For 9 crystals that contain aluminium I have put together the longitudinal speed of sound, Young's modulus and elastic constant C13 below. None of these numbers are measured. They come from PBE calculations run in VASP 6.6.1.

```
crystal,longitudinal speed of sound (km/s),Young's modulus (GPa),C13 (GPa)
Al3AsPN (P3m1),6.7,98,52.00
Al4SbAsP2 (P-42m),6.1,99,49.80
TiTaAl5Co (P4/mmm),6.4,197,74.75
AlMo3 (P4/mmm),6.1,203,174.22
Al2NiCu (P4/mmm),6.2,163,119.85
Al3As2P (P3m1),6.3,106,35.88
Al2BAs3 (P3m1),5.9,117,38.94
HfAlC2 (P4/mmm),6.4,272,109.49
AlGaAg2Te4 (I-4),3.4,44,34.67
```

The Young's modulus ranges from 44 GPa for AlGaAg2Te4 up to 272 GPa for HfAlC2. There is a tendency for a higher elastic constant C13 to go with a higher Young's modulus. It is a tendency, not a strict rule. Compare Al3AsPN with Al3As2P: the elastic constant C13 is 52.00 GPa for Al3AsPN and 35.88 GPa for Al3As2P, so Al3AsPN has the higher elastic constant C13. Even so, its Young's modulus of 98 GPa is lower than the 106 GPa of Al3As2P.

Keep in mind that calculations like these don't tell us whether all of these crystals can actually be made. Some of them exist only on paper.